The table below lists the minimum direct gap and ionisation energy of 15 films that contain calcium, calculated with PBEsol in SIESTA 5.4.2.

```
crystal,crystal structure,film,minimum direct gap (eV),ionisation energy (eV)
Ca2NCl(11-20),P-3m1,7.2 Å,1.34,2.126
SrCaAl4Si4(11-20),–,"8 Å, Sr at the surface",0.69,3.305
CaMg2Bi2(0001),P-3m1,15.2 Å,0.56,3.390
CaAl2Si2(11-20),–,"8 Å, Ca at the surface",0.88,3.759
CaCu2S2(11-20),P-3m1,7.7 Å,1.55,3.889
CaZn2Sb2(11-20),P-3m1,8.8 Å,0.96,3.901
CaIn2P2(11-20),P6_3/mmc,4.0 Å,0.67,3.954
CaZn2SbAs(11-20),P3m1,4.3 Å,1.78,4.598
CaZnCdSb2(11-20),P3m1,4.5 Å,1.55,4.620
CaHfO2F2(11-20),R3m,7.4 Å,4.41,5.573
Ca2ZrSnS6(010),P2_1/c,10.5 Å,0.87,6.009
SrCaTi2O6(100),I-42m,10.8 Å,2.62,6.177
CaSO4(110),F-43m,6.0 Å,5.38,7.332
CaCl2(010),Pnnm,16.0 Å,5.28,7.596
CaF2(010),Pmc2_1,16.7 Å,5.81,7.707
```

Of the crystals listed, CaF2(010) has the highest ionisation energy (7.707 eV) and Ca2NCl(11-20) the lowest (2.126 eV). The minimum direct gap and the ionisation energy broadly move together: crystals with a larger minimum direct gap mostly show a higher ionisation energy. For Ca2NCl(11-20) and CaIn2P2(11-20) the pattern is reversed: Ca2NCl(11-20) has the larger minimum direct gap (1.34 eV vs 0.67 eV) but the lower ionisation energy (2.126 eV vs 3.954 eV). For the 3 entries that contain oxygen, the mean ionisation energy comes to 6.361 eV. For all other entries it is 4.571 eV. A near-identical minimum direct gap, 0.88 eV for CaAl2Si2(11-20) and 0.87 eV for Ca2ZrSnS6(010), does not bring a similar ionisation energy. The values are 3.759 eV and 6.009 eV.